### Films with (101) faces: minimum direct gap, ionisation energy and electron affinity

The table lists the minimum direct gap, ionisation energy and electron affinity of 10 films with (101) faces, calculated with PBE in CP2K 2026.2. Geometries were taken from a prior relaxation with PBEsol.

| crystal | crystal structure | film | minimum direct gap (eV) | ionisation energy (eV) | electron affinity (eV) |
|---|---|---|---|---|---|
| LiMgN(101) | – | 12 Å, Li at the surface | 1.321 | 3.176 | 1.9 |
| ZrO2(101) | – | 15 Å, O at the surface | 3.829 | 6.902 | 3.2 |
| BaZn2AsP(101) | – | 8 Å, P at the surface | 0.811 | 4.437 | 3.7 |
| BaZn2As2(101) | – | 8 Å, As at the surface | 0.665 | 4.416 | 3.8 |
| ZnGa2TeS3(101) | – | 9 Å, Te at the surface | 1.537 | 5.349 | 3.8 |
| InTe(101) | I4/mcm | 5.4 Å | 0.543 | 4.569 | 4.0 |
| ZnGa2S3O(101) | – | 9 Å, O at the surface | 2.343 | 6.475 | 4.1 |
| ZnGa2S4(101) | – | 9 Å, S at the surface | 2.108 | 6.262 | 4.2 |
| Zr5Se2O8(101) | – | 15 Å, Se at the surface | 1.342 | 5.957 | 4.6 |
| Zr5S2O8(101) | – | 15 Å, S at the surface | 2.237 | 7.243 | 5.0 |

- The minimum direct gap ranges from 0.543 eV for InTe(101) to 3.829 eV for ZrO2(101).
- Where the minimum direct gap is larger, the ionisation energy is usually higher too.
- LiMgN(101) and InTe(101) do not follow this: LiMgN(101) has the larger minimum direct gap (1.321 eV against 0.543 eV), but its ionisation energy is lower (3.176 eV against 4.569 eV).
- LiMgN(101) and Zr5Se2O8(101) have nearly the same minimum direct gap (1.321 eV and 1.342 eV) but clearly different ionisation energies (3.176 eV and 5.957 eV).
- Of the entries, 4 contain oxygen. Their mean minimum direct gap is 2.438 eV, compared with 1.164 eV for the remainder.